## Crystals that contain phosphorus: computed band gap and Young's modulus

The table below lists the band gap and Young's modulus of 14 crystals that contain phosphorus, all calculated with LAK in VASP.

```
crystal      structure  band gap (eV)  Young's modulus (GPa)
AlP           wurtzite           2.67                  137.3
AlP        zinc blende           2.40                  140.5
GaAlP2           P-4m2           2.30                  145.9
GaP        zinc blende           2.29                  136.1
Al3As2P          I-4m2           2.20                  124.8
GaP           wurtzite           2.11                  166.4
Al4As3P          P-43m           2.10                  124.3
Al4AsP3          P-43m           2.06                  134.1
Al4As3P           Pmm2           2.05                  123.6
BP         zinc blende           1.78                  400.9
Al2InAsP2         P3m1           1.45                  114.1
InP           wurtzite           1.38                   75.7
InP        zinc blende           1.35                   92.5
LaP          rock salt           0.41                  117.8
```

In most cases, a crystal with a higher Young's modulus also has a larger band gap. For BP and GaP (zinc blende) the tendency does not hold. With 400.9 GPa, the Young's modulus of BP is higher than the 136.1 GPa of GaP (zinc blende), yet its band gap, 1.78 eV, is smaller than 2.29 eV. Replacing one element by the next one down its group, as in BP 400.9 GPa, AlP (zinc blende) 140.5 GPa, GaP (zinc blende) 136.1 GPa, InP (zinc blende) 92.5 GPa, lowers the Young's modulus at each step.